# Crystals of space group P3_121, with calculated band gaps

Calculations with WC in FLEUR gave the band gaps shown here. The table contains 6 crystals of space group P3_121. Atomic positions and cells were relaxed beforehand with PBEsol. The mean atomic mass was taken from the formula, not from the calculations.

```
crystal,mean atomic mass (u),band gap (eV)
BeF2,16,8.5
SiO2,20,5.8
CdF2,50,2.1
HgS,116,0.0
Te,128,0.0
HgSe,140,0.0
```

In most cases, the crystal with the higher mean atomic mass has the smaller band gap. Some pairs break this pattern.

The WC band gaps tend to be smaller than measured band gaps.